The density, degree of spin polarisation near the Fermi level and volume per atom of some crystals that contain nickel

Below are 12 crystals that contain nickel. Their density, degree of spin polarisation near the Fermi level and volume per atom come from calculations with PBE in SIESTA. Unlike the other columns, the mean atomic mass is not calculated. It is taken from the formula.

```
crystal    structure  density (g/cm³)  mean atomic mass (u)  degree of spin polarisation (%)  volume per atom (Å³)
FeNiB           Ima2             7.69                    42                             48.8                  9.02
NaNiO2      P6_3/mmc             3.89                    28                             94.2                 12.13
TaFeNiPt        P4mm            14.36                   123                             49.8                 14.18
AlCo2Ni       I4/mmm             7.36                    51                             71.3                 11.48
MnNiPtRu        Pmmm            12.84                   102                             31.4                 13.25
La2AlNiO6        R-3             6.66                    46                            100.0                 11.45
Mn2NiSi        F-43m             7.12                    49                             53.9                 11.47
Fe4Ni3Pt      P4/mmm            10.24                    74                             49.1                 12.05
NiPt          P4/mmm            15.68                   127                             62.3                 13.44
NiPt         WC type            15.47                   127                             76.6                 13.62
CdNiS2           R3m             4.68                    59                             36.0                 20.88
HfVNi6         P-6m2            10.03                    73                             36.9                 12.04
```

Of all the crystals, La2AlNiO6 has the highest degree of spin polarisation near the Fermi level (100.0 %). MnNiPtRu has the lowest degree of spin polarisation near the Fermi level (31.4 %). Looking at the degree of spin polarisation near the Fermi level and the mean atomic mass together, we find no clear relation between them. For degree of spin polarisation near the Fermi level, TaFeNiPt and Fe4Ni3Pt are almost equal (49.8 % and 49.1 %). For mean atomic mass, they are clearly apart (123 u and 74 u).